## Volume per atom, band gap on the k-point mesh and maximum atomic spin moment of crystals that contain oxygen, calculated values

This brief covers 9 crystals that contain oxygen. Their volume per atom, band gap on the k-point mesh and maximum atomic spin moment, as listed in the table, were calculated with PBE+U in VASP. Zero stands for any gap under 0.1 eV. The mean atomic mass requires no calculation beyond the formula and is given for reference.

\begin{tabular}{lrrrr}
\hline
crystal & volume per atom (Å³) & gap on the k-point mesh (eV) & mean atomic mass (u) & max. spin moment of an atom (μB) \\
\hline
V4AgO10 (Cm) & 13.30 & 0.3 & 31.44 & 1.0 \\
Na2Li2MnO4 (Cmcm) & 12.60 & 0.5 & 19.87 & 3.0 \\
Ba3VPtO6 (R-3c) & 15.89 & 1.3 & 68.55 & 2.6 \\
Na2VMn2O7 (P-1) & 12.24 & 1.3 & 26.57 & 3.2 \\
Cs4Co2O5 (C2/c) & 23.06 & 1.8 & 66.32 & 2.9 \\
K2Nb4Co2O13 (C2/m) & 14.45 & 1.9 & 36.94 & 2.7 \\
Cs2Na4Ni2O5 (P4\_2/mnm) & 17.42 & 2.1 & 42.70 & 1.6 \\
Ba3SrNi2O6 (Cc) & 17.09 & 2.8 & 59.42 & 1.7 \\
K2FeSe2O6 (R-3m) & 15.93 & 3.8 & 35.27 & 3.8 \\
\hline
\end{tabular}

In terms of volume per atom, Cs4Co2O5 (23.06 Å³) and Na2VMn2O7 (12.24 Å³) mark the two ends of the range. A higher mean atomic mass is, for the most part, accompanied by a larger volume per atom. The tendency does not hold for Ba3VPtO6 and Cs2Na4Ni2O5. Although Ba3VPtO6 has a higher mean atomic mass (68.55 u, against 42.70 u for Cs2Na4Ni2O5), its volume per atom of 15.89 Å³ is smaller than the 17.42 Å³ of Cs2Na4Ni2O5. The 3 crystals that contain vanadium have a mean volume per atom of 13.81 Å³, compared with 16.76 Å³ for the rest.